**A table of point defects in crystals that contain tantalum with their maximum gap near the Fermi level and change in volume per atom**

In this exercise we examine 12 point defects in crystals that contain tantalum. The table reports their maximum gap near the Fermi level and change in volume per atom, each calculated with PBEsol as implemented in VASP.

```
crystal     crystal structure                      defect  max. gap near the Fermi level (eV)  change in volume (%)
Li2TaPO6                   R3   W-doped, cell of 40 atoms                                 2.8                   4.2
RbLiTa2O6                Pmm2                     16.7% F                                 2.1                   3.0
Ba2ScTaO6                Pmm2  Cl-doped, cell of 40 atoms                                 1.5                   2.8
TaAgS3                   Pnma                    12.5% Ca                                 0.2                   2.8
K2TaNbO6                Fm-3m  Ba-doped, cell of 40 atoms                                 1.9                   0.8
ScTaO4                  I-4m2                        5% F                                 3.0                   0.8
Li2Ta2PbO7             I4/mmm  Zn-doped, cell of 24 atoms                                 2.5                   0.6
TaCu3S4                 P-43m                    8.33% Zn                                 1.8                   0.3
LiTa2AgO6                  R3   W-doped, cell of 40 atoms                                 1.5                  -0.1
LaTaO4                 Cmc2_1  Nb-doped, cell of 24 atoms                                 3.2                  -0.2
NaLiTa2O6                  R3  Mo-doped, cell of 40 atoms                                 2.3                  -0.4
MgTa2O6              P4_2/mnm  Ir-doped, cell of 36 atoms                                 1.6                  -0.6
```

Of the crystals in the table, Nb-doped LaTaO4 has the largest maximum gap near the Fermi level, at 3.2 eV, and TaAgS3 with 12.5% Ca the smallest, at 0.2 eV. For these crystals, knowing the change in volume per atom tells us little about the maximum gap near the Fermi level.